Calculated distance to the site's neighbours, density of states near the Fermi level and change in volume per atom of point defects in crystals that contain silicon

Listed here are 8 point defects in crystals that contain silicon together with their distance to the site's neighbours, density of states near the Fermi level and change in volume per atom. The calculations used PBEsol as implemented in the unnamed code.

| crystal | crystal structure | defect | mean distance to neighbours (Å) | DOS within 0.4 eV of the Fermi level (states/eV per atom) | change in volume (%) |
|---|---|---|---|---|---|
| Y5Si3 | P6_3/mcm | As-doped, cell of 32 atoms | 3.1822 | 0.7 | -0.276 |
| ZrTiSi2 | Pmn2_1 | Ge-doped, cell of 32 atoms | 2.6625 | 0.4 | 0.414 |
| Ni4SiGe | Pmn2_1 | Al-doped, cell of 24 atoms | 2.4727 | 0.4 | 0.491 |
| HfTiSi2 | Pmn2_1 | Al-doped, cell of 32 atoms | 2.6626 | 0.4 | 0.756 |
| Ti2PtIrSi4 | Pm | Hf-doped, cell of 32 atoms | 2.6399 | 0.5 | 1.081 |
| TiSi2 | Fddd | 12.5% Mg | 2.7623 | 0.4 | 1.763 |
| CoCuSi2 | Pmc2_1 | 12.5% Pt | 2.4375 | 0.3 | 2.014 |
| CoNi3Si8 | Cmmm | 12.5% Ge | 2.5609 | 0.2 | 2.184 |

Crystals with a larger change in volume per atom mostly have a lower density of states near the Fermi level. Hf-doped Ti2PtIrSi4 and Ge-doped ZrTiSi2 go against this: Hf-doped Ti2PtIrSi4 has the larger change in volume per atom of the two (1.081 % against 0.414 %), yet its density of states near the Fermi level is higher, 0.5 states/eV per atom against 0.4 states/eV per atom. At the top of the range in density of states near the Fermi level stands As-doped Y5Si3 with 0.7 states/eV per atom. At the bottom stands CoNi3Si8 with 12.5% Ge with 0.2 states/eV per atom.